## Volume per atom, density of states near the Fermi level and density of crystals of space group R3m

Calculations with PBE in VASP give the volume per atom, density of states near the Fermi level and density of the 16 crystals of space group R3m listed in the table below.

```json
[
  {"crystal": "InAuTeSe", "volume per atom (Å³)": 32.33, "DOS within 0.2 eV of the Fermi level (states/eV per atom)": 0.234, "density (g/cm³)": 6.7},
  {"crystal": "MnCdAsCl", "volume per atom (Å³)": 27.66, "DOS within 0.2 eV of the Fermi level (states/eV per atom)": 0.397, "density (g/cm³)": 4.2},
  {"crystal": "Ga3BSb4", "volume per atom (Å³)": 27.01, "DOS within 0.2 eV of the Fermi level (states/eV per atom)": 0.049, "density (g/cm³)": 5.4},
  {"crystal": "Si2GeSn", "volume per atom (Å³)": 24.79, "DOS within 0.2 eV of the Fermi level (states/eV per atom)": 0.058, "density (g/cm³)": 4.1},
  {"crystal": "LuAuSeS", "volume per atom (Å³)": 24.48, "DOS within 0.2 eV of the Fermi level (states/eV per atom)": 0.029, "density (g/cm³)": 8.2},
  {"crystal": "ZnGeAsP", "volume per atom (Å³)": 22.27, "DOS within 0.2 eV of the Fermi level (states/eV per atom)": 0.232, "density (g/cm³)": 4.5},
  {"crystal": "AlB4Sb5", "volume per atom (Å³)": 20.42, "DOS within 0.2 eV of the Fermi level (states/eV per atom)": 0.115, "density (g/cm³)": 5.5},
  {"crystal": "AlAgSeO", "volume per atom (Å³)": 19.47, "DOS within 0.2 eV of the Fermi level (states/eV per atom)": 0.287, "density (g/cm³)": 4.9},
  {"crystal": "AlCu3Ag", "volume per atom (Å³)": 13.97, "DOS within 0.2 eV of the Fermi level (states/eV per atom)": 0.304, "density (g/cm³)": 7.7},
  {"crystal": "TiAlWC", "volume per atom (Å³)": 13.75, "DOS within 0.2 eV of the Fermi level (states/eV per atom)": 0.609, "density (g/cm³)": 8.2},
  {"crystal": "Ni2PdPt", "volume per atom (Å³)": 13.46, "DOS within 0.2 eV of the Fermi level (states/eV per atom)": 1.516, "density (g/cm³)": 12.9},
  {"crystal": "ZrCrCN", "volume per atom (Å³)": 10.80, "DOS within 0.2 eV of the Fermi level (states/eV per atom)": 0.490, "density (g/cm³)": 6.5},
  {"crystal": "Hf2Ti2TaN5", "volume per atom (Å³)": 10.68, "DOS within 0.2 eV of the Fermi level (states/eV per atom)": 0.361, "density (g/cm³)": 10.9},
  {"crystal": "TaVMo2C4", "volume per atom (Å³)": 10.31, "DOS within 0.2 eV of the Fermi level (states/eV per atom)": 0.510, "density (g/cm³)": 9.5},
  {"crystal": "TiRuCN", "volume per atom (Å³)": 10.21, "DOS within 0.2 eV of the Fermi level (states/eV per atom)": 0.667, "density (g/cm³)": 7.1},
  {"crystal": "VCrCN", "volume per atom (Å³)": 8.86, "DOS within 0.2 eV of the Fermi level (states/eV per atom)": 0.630, "density (g/cm³)": 6.0}
]
```

As a broad tendency, the crystals with the higher density of states near the Fermi level are those with the smaller volume per atom, but the tendency admits exceptions. Compare MnCdAsCl with AlB4Sb5. The density of states near the Fermi level is 0.397 states/eV per atom for MnCdAsCl and 0.115 states/eV per atom for AlB4Sb5, so that of MnCdAsCl is higher. Even so, the volume per atom of MnCdAsCl, 27.66 Å³, is larger than that of AlB4Sb5, 20.42 Å³. If we separate the 5 crystals that contain carbon from the rest, the mean volume per atom is 10.79 Å³ in the first group and 21.50 Å³ in the second.